### Table of ionisation energy and electron affinity for films that contain cobalt

Listed below are 19 films that contain cobalt with their ionisation energy and electron affinity. The values were calculated in VASP at the PBEsol level.

```
crystal	crystal structure	film	ionisation energy (eV)	electron affinity (eV)
Y2CoAgBi2(11-20)	R3m	4.6 Å	3.62	3.5
LiCo2AgO4(010)	C2/m	5.7 Å	4.49	4.4
Na2GaCoO4(010)	C2/m	7.3 Å	3.38	3.4
NbCoPb(110)	half-Heusler	10.6 Å	4.32	4.3
Ti2CoAuGe2(100)	Pmn2_1	3.8 Å	4.57	4.5
Cs2ScCoBr6(10-10)	P-3m1	6.6 Å	3.27	2.3
ZrCoBi(110)	half-Heusler	10.9 Å	4.06	3.9
Hf2CoAuSn2(11-20)	R3m	4.4 Å	4.20	4.0
LaCoSi(100)	P4/nmm	4.0 Å	3.06	3.0
LiCoPO4(100)	I-4	11.9 Å	5.63	5.3
CoPtSeO(11-20)	R3m	6.1 Å	5.00	5.0
TiCoBi(110)	half-Heusler	6.3 Å	4.18	4.2
YCoO3(11-20)	R-3c	10.7 Å	5.19	5.1
AlCoO3(0001)	R-3	8.6 Å	6.75	5.6
CoNiB2(110)	Amm2	4.1 Å	5.41	5.4
SrYCoO4(100)	I4mm	3.7 Å	3.23	3.0
CoAgO2(11-20)	R-3m	5.7 Å	4.50	4.4
CoF2(100)	rutile	9.2 Å	5.91	5.7
NbCo2SbS2(100)	Pmn2_1	5.4 Å	4.52	4.4
```

- Where the ionisation energy was higher, the electron affinity was usually larger too.
- The tendency did not hold for Cs2ScCoBr6(10-10) and LaCoSi(100). Cs2ScCoBr6(10-10) had an ionisation energy of 3.27 eV and an electron affinity of 2.3 eV, while LaCoSi(100) had 3.06 eV and 3.0 eV, so the higher ionisation energy came with the smaller electron affinity.
- No crystal in the table had an electron affinity above that of CoF2(100), which was 5.7 eV, or below that of Cs2ScCoBr6(10-10), which was 2.3 eV.